## Calculated values of Young's modulus, transverse speed of sound and elastic constant C12, crystals of space group R-3

This table collects calculated Young's modulus, transverse speed of sound and elastic constant C12 for 7 crystals of space group R-3. The calculations used PET-MAD-S 1.6+D3(BJ) and were carried out in UPET.

| crystal | Young's modulus (GPa) | transverse speed of sound (km/s) | C12 (GPa) |
|---|---|---|---|
| MgSiO3 | 339 | 6.0 | 141 |
| MgGeO3 | 273 | 4.7 | 142 |
| MgSnO3 | 226 | 4.0 | 131 |
| Mg3WO6 | 187 | 3.7 | 98 |
| LiAsH6 | 28 | 2.4 | -1 |
| LiAsCl6 | 34 | 2.2 | 11 |
| Ba3WO6 | 70 | 2.0 | 70 |

The Young's modulus ranges from 28 GPa for LiAsH6 to 339 GPa for MgSiO3. In general, a higher Young's modulus goes with a higher elastic constant C12 in this table. One exception is MgSiO3 compared with MgGeO3. Its Young's modulus of 339 GPa exceeds the 273 GPa of MgGeO3, while its elastic constant C12 of 141 GPa is lower than the 142 GPa of MgGeO3.